Calculated change in volume per atom and distance to the site's neighbours of point defects in crystals that contain hafnium

This page gathers change in volume per atom and distance to the site's neighbours for 7 point defects in crystals that contain hafnium. None of these numbers are measured. They come from PET-OMat-S calculations run in UPET.

<table>
<tr><th>crystal</th><th>crystal structure</th><th>defect</th><th>change in volume (%)</th><th>mean distance to neighbours (Å)</th></tr>
<tr><td>ZrHfTiN3</td><td>P3m1</td><td>Sc-doped, cell of 24 atoms</td><td>-0.535</td><td>2.26</td></tr>
<tr><td>ZrHf4N5</td><td>I4/mmm</td><td>20% O</td><td>-0.081</td><td>2.29</td></tr>
<tr><td>Hf2Nb2CN3</td><td>Pm</td><td>Bi-doped, cell of 32 atoms</td><td>3.211</td><td>2.43</td></tr>
<tr><td>HfMoC</td><td>P31m</td><td>Si-doped, cell of 27 atoms</td><td>3.209</td><td>2.64</td></tr>
<tr><td>HfRh3</td><td>Cu3Au type</td><td>Ta-doped, cell of 32 atoms</td><td>-0.428</td><td>2.75</td></tr>
<tr><td>Hf3Ge2</td><td>P4/mbm</td><td>Nb-doped, cell of 30 atoms</td><td>-0.786</td><td>2.78</td></tr>
<tr><td>HfCu2Se3</td><td>C2/m</td><td>Cl-doped, cell of 24 atoms</td><td>0.735</td><td>2.88</td></tr>
</table>

Knowing the change in volume per atom of one of these crystals tells you little about its distance to the site's neighbours.